The following table summarises maximum shift of a host atom and maximum gap near the Fermi level for 12 point defects in crystals that contain nitrogen. The values were computed in Quantum ESPRESSO at the PBEsol level.

| crystal | crystal structure | defect | max. shift of a host atom (Å) | max. gap near the Fermi level (eV) |
|---|---|---|---|---|
| Sc4InN5 | R-3m | N vacancy (site 3 of 3), cell of 29 atoms | 0.1 | 0.8 |
| Si2GeSn3N8 | Pm | N vacancy (site 2 of 8), cell of 27 atoms | 0.6 | 0.7 |
| GaAl3N4 | Pm-3m | Al-on-Ga antisite, cell of 32 atoms | 0.0 | 2.3 |
| ScAlInN3 | P3m1 | N vacancy (next to 3 In and 3 Sc), cell of 23 atoms | 0.1 | 1.3 |
| Sc3GaN4 | Pmmm | Sc-on-Ga antisite, cell of 32 atoms | 0.0 | 0.3 |
| V3Al3N8 | Pm | N vacancy (site 8 of 8), cell of 27 atoms | 0.1 | 0.8 |
| Al5GaN6 | P3m1 | N vacancy (site 2 of 6), cell of 47 atoms | 0.1 | 2.4 |
| NaNO2 | Imm2 | Na interstitial, cell of 33 atoms | 0.4 | 2.2 |
| Ga3InN4 | P3m1 | N vacancy (site 1 of 4), cell of 31 atoms | 0.1 | 1.2 |
| Ga3AlN4 | P3m1 | Al interstitial, cell of 33 atoms | 1.5 | 1.3 |
| Si3Ge3N8 | R3 | N vacancy (next to 1 Ge and 2 Si), cell of 27 atoms | 0.3 | 1.1 |
| Ge3N4 | P6_3/m | O interstitial, cell of 29 atoms | 0.4 | 1.8 |

For the N vacancy in Al5GaN6, a maximum gap near the Fermi level of 2.4 eV is obtained, the largest in the table. The smallest, 0.3 eV, is obtained for the Sc-on-Ga antisite in Sc3GaN4. For the crystals listed, the maximum gap near the Fermi level shows no clear dependence on the maximum shift of a host atom. Averaged over the 3 crystals that contain scandium, the maximum gap near the Fermi level is 0.8 eV. For the remaining crystals the average is 1.5 eV.